### Calculated longitudinal speed of sound and Poisson's ratio of crystals that contain iron

For 11 crystals that contain iron, the longitudinal speed of sound and Poisson's ratio were computed with PET-OMat-S, using UPET 0.3.1. The results are given in the table.

<table>
<tr><th>crystal</th><th>structure</th><th>longitudinal speed of sound (km/s)</th><th>Poisson's ratio</th></tr>
<tr><td>FeReB8</td><td>C2/m</td><td>8.66</td><td>0.22</td></tr>
<tr><td>VFeP</td><td>half-Heusler</td><td>7.80</td><td>0.25</td></tr>
<tr><td>AlFeNi2</td><td>P4/mmm</td><td>6.08</td><td>0.30</td></tr>
<tr><td>Fe3Co2Pd</td><td>P4/mmm</td><td>5.48</td><td>0.33</td></tr>
<tr><td>Fe5Ni</td><td>C2/m</td><td>5.45</td><td>0.31</td></tr>
<tr><td>MnFeNi3Cu3</td><td>P-4m2</td><td>5.27</td><td>0.32</td></tr>
<tr><td>DyFeCo4</td><td>P-6m2</td><td>4.83</td><td>0.31</td></tr>
<tr><td>Fe2PtRu</td><td>P4/mmm</td><td>4.65</td><td>0.25</td></tr>
<tr><td>Fe2Ni3Pd2Pt</td><td>Pmm2</td><td>4.53</td><td>0.22</td></tr>
<tr><td>MnFe3Co2Pt2</td><td>Pmmm</td><td>4.27</td><td>0.25</td></tr>
<tr><td>Fe6PdPt</td><td>P4/mmm</td><td>4.15</td><td>0.37</td></tr>
</table>

- Of all the crystals listed, FeReB8 has the highest longitudinal speed of sound, at 8.66 km/s. The lowest value belongs to Fe6PdPt, at 4.15 km/s.
- Knowing the Poisson's ratio of a crystal in this table tells you little about its longitudinal speed of sound.
- Of the crystals in the table, 4 contain platinum. Their mean longitudinal speed of sound is 4.40 km/s, while the others average 6.22 km/s.

Calculations of this kind do not tell us whether all of these crystals can actually be made, and some of them exist only on paper.